The unnamed code was used to compute the density, volume per atom, density of states near the Fermi level and degree of spin polarisation near the Fermi level of 6 crystals that contain niobium with PBEsol. The table collects the results.

| crystal | structure | density (g/cm³) | volume per atom (Å³) | DOS within 0.2 eV of the Fermi level (states/eV per atom) | degree of spin polarisation (%) |
|---|---|---|---|---|---|
| NbCrC2 | P4/mmm | 7.1 | 9.94 | 0.6 | 39.8 |
| Nb4CrN5 | I4/mmm | 8.0 | 10.19 | 0.5 | 7.2 |
| Nb2VC | P6_3/mmc | 7.4 | 13.90 | 0.9 | 4.5 |
| Nb2CoRu | P4/mmm | 9.7 | 14.77 | 1.1 | 7.1 |
| NbVO4 | Imm2 | 3.3 | 17.53 | 0.2 | 74.1 |
| ErNbMo2 | P2/m | 10.7 | 17.56 | 1.8 | 48.3 |

At the top for density of states near the Fermi level stands ErNbMo2, with 1.8 states/eV per atom. At the bottom stands NbVO4, with 0.2 states/eV per atom. As a rule, the density goes up with the density of states near the Fermi level. It is a tendency, not a law. NbCrC2 and Nb4CrN5 go against the trend. The density of states near the Fermi level is 0.6 states/eV per atom for NbCrC2 and 0.5 states/eV per atom for Nb4CrN5. But the density is 7.1 g/cm³ for NbCrC2 and 8.0 g/cm³ for Nb4CrN5, so it is lower for NbCrC2.